**Worked example: mean nearest-neighbour distance, density of states near the Fermi level and formation energy for crystals of three elements**

We consider 15 crystals of three elements. For each of them, mean nearest-neighbour distance, density of states near the Fermi level and formation energy were calculated with PBEsol, using GPAW.

```
crystal	mean nearest-neighbour distance (Å)	DOS within 0.2 eV of the Fermi level (states/eV per atom)	formation energy (eV/atom)
Cd2RhW (Heusler)	2.7774	1.9	0.6734
GaAgRe2 (P4/mmm)	2.6341	0.8	0.6385
GeSn3Pb4 (P-43m)	2.8148	0.2	0.2046
Ni2BrN (P-4m2)	1.9929	0.7	0.1539
ZnAlGa (R-3m)	2.5677	0.3	0.0391
Cu2PtRh (P3m1)	2.5943	1.0	0.0377
LiSc2Co (Heusler)	2.7525	0.7	-0.1525
GaInAu4 (C2)	2.6502	0.3	-0.1634
TaVH (Cm)	1.8285	0.6	-0.1721
InNiPd (P4/nmm)	2.6489	0.6	-0.2175
Al4NiHg (R-3m)	2.4363	0.3	-0.2295
LuCdGe (P6_3mc)	2.8291	0.3	-0.4043
LiSc2Rh (Heusler)	2.8117	0.6	-0.5320
LiSc2Ir (Heusler)	2.8013	0.6	-0.6266
Zr2TiN3 (P-3m1)	2.2050	0.3	-1.9083
```

Sorting by the mean nearest-neighbour distance does not put the density of states near the Fermi level in any clear order. The two quantities appear unrelated here. A group series is LiSc2Co 2.7525 Å, LiSc2Rh 2.8117 Å, LiSc2Ir 2.8013 Å. Here one element moves down its group. The mean nearest-neighbour distance, however, follows no steady trend. For Cd2RhW and LiSc2Ir, the mean nearest-neighbour distance is almost the same, at 2.7774 Å and 2.8013 Å. The density of states near the Fermi level is clearly different. It is 1.9 states/eV per atom for Cd2RhW and 0.6 states/eV per atom for LiSc2Ir.